This table holds calculated elastic constant C33 and bulk modulus for 10 crystals of three elements, obtained with AM05 in SIESTA.

```
crystal,C33 (GPa),bulk modulus (GPa)
GeSn2S3 (P-3m1),94,61.71
LiBiF6 (R-3),55,36.69
LiBiCl6 (R-3),34,17.54
MgGeN2 (R3m),289,126.58
Mg2Zn3Se5 (R3m),96,53.06
TiSiO4 (I-4m2),295,209.86
AgAu3O2 (R-3m),103,87.04
Hg4Se3S (P3m1),79,53.32
CaClF (P4/nmm),70,55.18
CaSnO3 (R-3),161,122.55
```

- Of all entries, the elastic constant C33 was highest for TiSiO4 (295 GPa) and lowest for LiBiCl6 (34 GPa).
- On the whole, the bulk modulus rose with the elastic constant C33, though not in every case.
- Mg2Zn3Se5 and CaClF went against this. Mg2Zn3Se5 had the higher elastic constant C33, 96 GPa against 70 GPa, but its bulk modulus, 53.06 GPa, was lower than the 55.18 GPa of CaClF.
- Taken as a group, the 3 crystals that contain oxygen averaged 186 GPa in elastic constant C33, the remaining ones 102 GPa.